Here are 10 films with (001) faces that contain nickel, each with its density of states near the Fermi level and work function as calculated with LDA in CP2K 2026.2. All structures had been relaxed with PBEsol before these calculations.

```
crystal         crystal structure    film  DOS within 0.2 eV of the Fermi level (states/eV per atom)  work function (eV)
LaMg2Ni(001)                 Cmcm   8.2 Å                                                       0.70               3.323
TiNiSi(001)                  Pnma   7.0 Å                                                       1.03               4.052
In2Ni3Bi2(001)               C2/m  15.4 Å                                                       0.50               4.162
CoNiSiGe(001)              P2_1/m   5.8 Å                                                       0.58               4.338
Ni2SiGe(001)                 P2_1   9.2 Å                                                       0.32               4.610
ZrNi4As2(001)            P4_2/mnm   7.4 Å                                                       0.80               4.714
NiAs2(001)                   Pnnm   8.8 Å                                                       0.50               4.870
MnFe2Ni3(001)                P2/m   6.1 Å                                                       1.05               4.923
Ni(001)                       fcc   5.2 Å                                                       1.63               5.064
CoNiSi4(001)                 C2/m  12.9 Å                                                       0.37               5.151
```

The work function does not follow the density of states near the Fermi level in any clear way. The largest work function belongs to CoNiSi4(001) (5.151 eV), the smallest work function to LaMg2Ni(001) (3.323 eV). The density of states near the Fermi level of TiNiSi(001) (1.03 states/eV per atom) is close to that of MnFe2Ni3(001) (1.05 states/eV per atom). Their work function, however, differs clearly, at 4.052 eV against 4.923 eV.